This table gives calculated values of density of states near the Fermi level and Fermi velocity for 8 crystals of space group R-3m. The calculations were done with PBEsol in Elk 10.4.9. A separate method, r2SCAN, was used to relax the crystal structures before these calculations were run. Bear in mind that the mean atomic mass needs no calculation of this kind, since it comes straight from the formula.

\begin{tabular}{lrrr}
\hline
crystal & DOS within 0.2 eV of the Fermi level (states/eV per atom) & mean atomic mass (u) & mean Fermi velocity (×10⁵ m/s) \\
\hline
TiVC2 & 0.41 & 31 & 4.1 \\
Hf2C & 0.58 & 123 & 3.8 \\
ZrNbC2 & 0.32 & 52 & 6.3 \\
Mo2N & 0.57 & 69 & 4.0 \\
TiVGe2 & 0.78 & 61 & 2.5 \\
TiVSi2 & 0.70 & 39 & 2.7 \\
LiIn & 0.46 & 61 & 9.3 \\
Sr2N & 0.32 & 63 & 4.7 \\
\hline
\end{tabular}

There is a tendency here: the higher the density of states near the Fermi level, the lower the Fermi velocity. It does not hold for every pair. Compare LiIn with Sr2N. Although LiIn has the higher density of states near the Fermi level of the two (0.46 states/eV per atom and 0.32 states/eV per atom), its Fermi velocity of 9.3 ×10⁵ m/s is higher than the 4.7 ×10⁵ m/s of Sr2N.